Crystals that contain oxygen: density and volume per atom

This table holds calculated density and volume per atom for 15 crystals that contain oxygen. The method is PET-OMat-S+D3(BJ), the program UPET. Unlike the other columns, the mean atomic mass comes from the formula alone.

| crystal | structure | mean atomic mass (u) | density (g/cm³) | volume per atom (Å³) |
|---|---|---|---|---|
| ScGaO3 | C2/m | 33 | 4.523 | 11.946 |
| LiAlO2 | R-3m | 16 | 3.443 | 7.948 |
| ZrTi2Pb3O9 | Pmm2 | 64 | 7.787 | 13.542 |
| NbInO4 | I-4m2 | 45 | 5.250 | 14.325 |
| ScAlGaInO6 | R3 | 35 | 5.452 | 10.736 |
| Mg3Zn5O8 | Cm | 33 | 4.548 | 12.044 |
| ZrCdBr2O2 | P4mm | 66 | 5.833 | 18.762 |
| HgO | P3_221 | 108 | 10.674 | 16.847 |
| H15C14SO | P-1 | 7 | 1.347 | 9.202 |
| Ga2O3 | Pbcn | 37 | 6.439 | 9.667 |
| PtSO | R3m | 81 | 8.123 | 16.568 |
| CdSnO3 | R-3 | 56 | 6.961 | 13.317 |
| Sr2CdWO6 | Fm-3m | 57 | 6.608 | 14.260 |
| Li4IrRuO6 | C2 | 35 | 6.570 | 8.783 |
| MgGeO3 | P4mm | 29 | 4.168 | 11.549 |

Crystals with a larger volume per atom mostly have a higher mean atomic mass as well. One exception is Mg3Zn5O8. Its volume per atom is larger than that of Ga2O3, 12.044 Å³ against 9.667 Å³, but its mean atomic mass is lower, 33 u against 37 u. The calculations do not settle whether these crystals can be made, and some of them have never existed outside paper.